Using GPAW 26.7.0 at the PBE level, we computed the band gap and formation energy of 7 crystals that contain oxygen. The table collects these results.

```
crystal      structure  band gap (eV)  formation energy (eV/atom)
Sr2ZrRuO6         Pmna            0.0                     −2.5221
Ta2NbMoO8          P-1            0.0                     −2.4023
V2O5              Cmmm            0.0                     −2.0459
Zr2TiSiO8        P-4m2            2.0                     −2.7972
MgZnO2            C2/c            2.1                     −1.9865
Ba4Ti3SnO12        R3m            2.8                     −2.8462
CaSnBi2O6          R-3            2.8                     −1.6897
```

The formation energy ranges from −2.8462 eV/atom for Ba4Ti3SnO12 to −1.6897 eV/atom for CaSnBi2O6. Knowing the band gap of a crystal here tells us little about its formation energy.